Overview of lattice parameter c, formation energy and net spin moment per atom in crystals of space group P4/m

Each of the 9 crystals of space group P4/m in the table was calculated with PBE+U in VASP, and the columns give the resulting lattice parameter c, formation energy and net spin moment per atom.

| crystal | c (Å) | formation energy (eV/atom) | net moment per atom (μB) |
|---|---|---|---|
| SrFe5O8 | 3.371 | -1.72 | 0.000 |
| BaNbMn4O8 | 4.249 | -2.12 | 0.000 |
| Ba4CaV5O15 | 4.018 | -2.87 | 0.200 |
| SrNbNi4O8 | 4.163 | -1.42 | 0.375 |
| Ba4CaCr5O15 | 4.034 | -2.52 | 0.401 |
| Ca3Gd4Pt4Sn13 | 4.612 | -0.67 | 1.201 |
| Gd7InFe4Ge12 | 4.268 | -0.58 | 1.885 |
| Eu7InCo4Ge12 | 4.445 | -0.43 | 2.053 |
| Eu7Ga12InCo4 | 4.495 | -0.33 | 2.107 |

The formation energy ranges from -2.87 eV/atom for Ba4CaV5O15 to -0.33 eV/atom for Eu7Ga12InCo4. Crystals with a higher formation energy mostly have a larger net spin moment per atom as well, though not without exception. The tendency does not hold for SrFe5O8 and Ba4CaCr5O15. With -1.72 eV/atom against -2.52 eV/atom, SrFe5O8 leads in formation energy, while its net spin moment per atom of 0.000 μB is smaller than the 0.401 μB of Ba4CaCr5O15.